### A table of band gap and mean nearest-neighbour distance for films that contain barium

Here we have 7 films that contain barium. For each one the table gives the band gap and mean nearest-neighbour distance. These are calculated values, from r2SCAN runs in GPAW 26.7.0.

| crystal | crystal structure | film | band gap (eV) | mean nearest-neighbour distance (Å) |
|---|---|---|---|---|
| BaIr2B2(101) | I4/mmm | 7.4 Å | 0.000 | 2.2263 |
| BaAgAs(11-20) | P6_3/mmc | 4.5 Å | 1.017 | 2.7849 |
| BaAlSi(11-20) | P-6m2 | 10.7 Å | 0.000 | 2.8174 |
| BaCdAsF(100) | P4/nmm | 6.6 Å | 0.888 | 2.6139 |
| BaCu2As2(101) | I4/mmm | 3.9 Å | 0.000 | 2.5379 |
| BaSe(001) | rock salt | 13.3 Å | 2.305 | 3.2733 |
| BaRh2As2(101) | I4/mmm | 11.5 Å | 0.000 | 2.5867 |

Now compare mean nearest-neighbour distance and band gap. Crystals with a larger mean nearest-neighbour distance mostly have a larger band gap as well. This is a tendency, not a strict rule. Not every pair follows the trend. For BaAlSi(11-20) the mean nearest-neighbour distance is 2.8174 Å and the band gap is 0.000 eV. For BaCdAsF(100) they are 2.6139 Å and 0.888 eV. So BaAlSi(11-20) has the larger mean nearest-neighbour distance, but its band gap is smaller. Take BaAgAs(11-20) and BaAlSi(11-20). By mean nearest-neighbour distance they are almost twins, at 2.7849 Å and 2.8174 Å. By band gap they differ clearly, at 1.017 eV and 0.000 eV.